# Crystals with the cubic perovskite structure: Debye temperature, minimum optical phonon frequency, bulk modulus and lattice parameter a

I calculated the Debye temperature, minimum optical phonon frequency, bulk modulus and lattice parameter a of 15 crystals with the cubic perovskite structure with PET-OMat-S in UPET 0.3.1, and the results are in the table below.

```
crystal  elastic Debye temperature (K)  min. optical phonon at Γ (cm⁻¹)  bulk modulus (GPa)  a (Å)
BaNbO3                           492.7                              120              160.11   4.15
CsCaF3                           322.4                               86               47.02   4.58
SrAuH3                           253.0                               82               73.23   3.97
RbCaF3                           352.9                               66               47.69   4.52
BaPbO3                           363.8                               63              100.65   4.35
SrSnO3                           519.0                               56              142.09   4.11
NbPbO3                           375.5                               36              175.90   4.11
HfPbO3                           402.6                             -102              166.07   4.15
SnPbO3                           410.7                             -114              144.15   4.13
SrTiO3                           665.6                             -131              168.87   3.94
CaTiO3                           746.6                             -145              173.58   3.89
YVO3                             488.7                             -174              171.29   3.89
TiVO3                            540.4                             -196              186.15   3.86
ScTiO3                           541.9                             -210              192.03   3.85
ScAlO3                           860.0                             -258              206.66   3.65
```

The bulk modulus ranges from 47.02 GPa for CsCaF3 to 206.66 GPa for ScAlO3. Crystals with a higher bulk modulus mostly have a lower minimum optical phonon frequency.

This does not hold for BaNbO3 and RbCaF3. Although BaNbO3 has a higher bulk modulus, 160.11 GPa against 47.69 GPa, its minimum optical phonon frequency of 120 cm⁻¹ is higher than the 66 cm⁻¹ of RbCaF3. A further case is NbPbO3 compared with SrTiO3. Their bulk modulus values are 175.90 GPa and 168.87 GPa, so the higher bulk modulus belongs to NbPbO3, while their minimum optical phonon frequency values are 36 cm⁻¹ and -131 cm⁻¹, which means the minimum optical phonon frequency of NbPbO3 is higher. For the 12 crystals that contain oxygen, the average bulk modulus is 165.63 GPa. For all the others it is 55.98 GPa. With bulk moduli of 175.90 GPa and 173.58 GPa, NbPbO3 and CaTiO3 hardly differ in this respect. In minimum optical phonon frequency, though, they are clearly apart: 36 cm⁻¹ for NbPbO3 and -145 cm⁻¹ for CaTiO3. You will see some negative values among the phonon frequencies. These are how imaginary frequencies are written here, and an imaginary frequency tells us the structure is not stable as given.